Using UPET with PET-MAD-S 1.6, the formation energy, maximum zone-centre phonon frequency without LO shift and mean nearest-neighbour distance were calculated for 14 crystals that contain magnesium, and the results are collected below.

| crystal | formation energy (eV/atom) | max. phonon at Γ, no LO shift (cm⁻¹) | mean nearest-neighbour distance (Å) |
|---|---|---|---|
| Mg3BN3 (P4/mmm) | -1.0207 | 1752 | 1.753 |
| MgSiAsP (R3m) | -0.2285 | 475 | 2.343 |
| Mg3Hg2SeS4 (R3m) | -1.0702 | 369 | 2.502 |
| Mg3CdTe3S (Pmm2) | -1.0766 | 320 | 2.648 |
| Mg5HgTe4Se2 (P3m1) | -1.0419 | 314 | 2.693 |
| Mg2ZnHgTe4 (R3m) | -0.7296 | 294 | 2.750 |
| Y2Mg3Ag5 (Amm2) | -0.0836 | 298 | 2.750 |
| LiMgBi (half-Heusler) | -0.3325 | 382 | 2.803 |
| MgCdTe2 (P3m1) | -0.8353 | 255 | 2.808 |
| MgPbS2 (P4/mmm) | -1.0193 | 196 | 2.839 |
| MgGaIn (I-4m2) | 0.0843 | 235 | 2.863 |
| Li2Mg (cubic Laves) | -0.0024 | 505 | 2.923 |
| LiLa2MgAg4 (P4/mmm) | -0.2177 | 223 | 3.117 |
| MgZnI4 (I4_1/amd) | -0.4986 | 119 | 3.211 |

A higher maximum zone-centre phonon frequency without LO shift is, for the most part, accompanied by a smaller mean nearest-neighbour distance. Li2Mg and Mg2ZnHgTe4 run against this tendency. The maximum zone-centre phonon frequency without LO shift of Li2Mg is higher (505 cm⁻¹ against 294 cm⁻¹), yet its mean nearest-neighbour distance is larger (2.923 Å against 2.750 Å).

The comparison of LiMgBi with Mg5HgTe4Se2 yields a further exception. Of the two, LiMgBi has the higher maximum zone-centre phonon frequency without LO shift, 382 cm⁻¹ as opposed to 314 cm⁻¹. Its mean nearest-neighbour distance, however, is larger: 2.803 Å for LiMgBi against 2.693 Å for Mg5HgTe4Se2. In terms of mean nearest-neighbour distance, MgZnI4 (3.211 Å) and Mg3BN3 (1.753 Å) mark the two ends of the range.